## Gap between filled and empty levels and maximum atomic spin moment of point defects in crystals that contain oxygen

For 8 point defects in crystals that contain oxygen, the gap between filled and empty levels and maximum atomic spin moment were calculated at the PBE level in VASP. The results are tabulated below. The geometries used were taken from prior relaxations with r2SCAN.

```
crystal	crystal structure	defect	gap between filled and empty levels (eV)	max. spin moment of an atom (μB)
Al2CoO4	spinel	O vacancy, cell of 55 atoms	0.8	2.53
Ta2O5	C2/m	5% N	0.3	0.50
La5YO9	Cm	La vacancy (site 1 of 5), cell of 44 atoms	0.0	0.46
ScAlO3	R3c	25% Pb	0.1	0.25
CaSeO4	I4_1/a	F-doped, cell of 24 atoms	0.5	0.22
ZrGeO4	P4/nbm	Bi-doped, cell of 24 atoms	0.0	0.18
LaY3O6	P3m1	Ca-doped, cell of 40 atoms	0.0	0.17
BPO4	I-4	Si-doped, cell of 30 atoms	0.0	0.17
```

A larger maximum atomic spin moment mostly went together with a larger gap between filled and empty levels. The trend did not hold for the La vacancy in La5YO9 compared with F-doped CaSeO4. Although the La vacancy in La5YO9 had the larger maximum atomic spin moment (0.46 μB versus 0.22 μB), its gap between filled and empty levels (0.0 eV) was smaller than that of F-doped CaSeO4 (0.5 eV).